The table lists the minimum direct gap and mean nearest-neighbour distance of 8 films that contain aluminium, which we calculate with r2SCAN in VASP.

```
crystal,crystal structure,film,minimum direct gap (eV),mean nearest-neighbour distance (Å)
AlIn2P3(010),Cc,10.5 Å,1.867,2.405
Al3GaBiAs3(11-20),R3m,10.3 Å,1.064,2.479
YAlO3(11-20),R-3c,10.6 Å,4.747,1.932
AlAs(10-10),wurtzite,3.5 Å,2.963,2.384
Al2In2BP5(010),Cm,3.8 Å,2.175,2.170
AlN(001),–,"8 Å, Al at the surface",3.845,2.006
AlGa2As3(11-20),P3m1,10.0 Å,1.486,2.437
AlInSbP(11-20),R3m,10.8 Å,1.148,2.470
```

Crystals with a larger mean nearest-neighbour distance mostly have a smaller minimum direct gap. An exception is AlAs(10-10), whose mean nearest-neighbour distance of 2.384 Å is larger than that of Al2In2BP5(010) (2.170 Å), while its minimum direct gap, 2.963 eV, is larger than that of Al2In2BP5(010), 2.175 eV. The mean nearest-neighbour distance reaches its maximum for Al3GaBiAs3(11-20) (2.479 Å) and its minimum for YAlO3(11-20) (1.932 Å).